The work function and density of states near the Fermi level of films that contain ruthenium

Here we collect calculated values of the work function and density of states near the Fermi level for 6 films that contain ruthenium. Every value comes from BLYP calculations run in VASP 6.6.1. We take the structures as relaxed with PBEsol, a separate method from the one behind the tabulated values.

| crystal | crystal structure | film | work function (eV) | DOS within 0.2 eV of the Fermi level (states/eV per atom) |
|---|---|---|---|---|
| TiRu(110) | CsCl type | 12.9 Å | 4.1 | 0.639 |
| LaRu2Si2(100) | I4/mmm | 4.2 Å | 3.8 | 0.781 |
| Al2RhRu(110) | P4/mmm | 4.2 Å | 4.4 | 0.963 |
| RuMo(11-20) | WC type | 9.6 Å | 4.0 | 1.020 |
| CoCuRu(001) | – | 11 Å, Ru at the surface | 4.9 | 1.039 |
| IrRu(11-20) | WC type | 8.1 Å | 4.5 | 1.526 |

As a general trend, a crystal with a higher density of states near the Fermi level tends to have a larger work function too. Compare LaRu2Si2(100) with TiRu(110). The density of states near the Fermi level is 0.781 states/eV per atom for LaRu2Si2(100) and 0.639 states/eV per atom for TiRu(110), so LaRu2Si2(100) has the higher density of states near the Fermi level, but its work function is smaller: 3.8 eV against 4.1 eV. Compare RuMo(11-20) and CoCuRu(001): their densities of states near the Fermi level are almost equal, at 1.020 states/eV per atom and 1.039 states/eV per atom, whereas their work functions differ markedly, at 4.0 eV and 4.9 eV. For the work function, the extremes are CoCuRu(001) (4.9 eV) and LaRu2Si2(100) (3.8 eV), the former being the largest and the latter the smallest.